**Results for crystals of space group I4/mmm: elastic constant C12, shear modulus and formation energy**

The table below lists the elastic constant C12, shear modulus and formation energy of 18 crystals of space group I4/mmm, which I calculated with PBE in VASP 6.6.1.

| crystal | C12 (GPa) | shear modulus (GPa) | formation energy (eV/atom) |
|---|---|---|---|
| Ta2NbC3 | 253.1 | 205.68 | -0.64 |
| Sc2TeO2 | 56.7 | 41.72 | -2.74 |
| Sc4InN5 | 73.8 | 133.81 | -1.44 |
| BaAg2Se2 | 24.9 | 17.82 | -0.88 |
| HfTi2CN2 | 156.7 | 184.21 | -1.44 |
| Hf2TaC3 | 157.2 | 205.80 | -0.91 |
| TiNb2N3 | 270.1 | 156.54 | -1.25 |
| Fe2Ni | 14.9 | 49.62 | -0.01 |
| Zr5CN4 | 178.7 | 156.27 | -1.61 |
| Hf3BC2 | 142.8 | 148.36 | -0.80 |
| NbRe2 | 221.1 | 130.31 | -0.03 |
| Sc2SeO2 | 58.7 | 27.46 | -2.87 |
| Zr3CN2 | 166.1 | 164.34 | -1.52 |
| Pd2Si | 143.4 | 40.64 | -0.62 |
| Mg5Zn2O7 | 56.8 | 100.24 | -2.32 |
| BaLi2Se2 | 8.1 | 21.48 | -1.56 |
| Pb5Te4S | 40.5 | 23.38 | -0.41 |
| CsRb3I2Br2 | 3.3 | 5.10 | -1.71 |

The elastic constant C12 ranges from 3.3 GPa for CsRb3I2Br2 up to 270.1 GPa for TiNb2N3. On the whole, crystals with a higher elastic constant C12 also have a higher shear modulus, though the rule is not strict. Compare TiNb2N3 and Hf2TaC3. The elastic constant C12 is 270.1 GPa for TiNb2N3 and 157.2 GPa for Hf2TaC3, the shear modulus 156.54 GPa and 205.80 GPa. Here the crystal with the higher elastic constant C12 has the lower shear modulus, contrary to the trend. Likewise, NbRe2 has a higher elastic constant C12 than HfTi2CN2, at 221.1 GPa compared with 156.7 GPa, while its shear modulus, 130.31 GPa, is lower than that of HfTi2CN2, which is 184.21 GPa. The 3 crystals that contain niobium have a mean elastic constant C12 of 248.1 GPa, the others one of 85.5 GPa.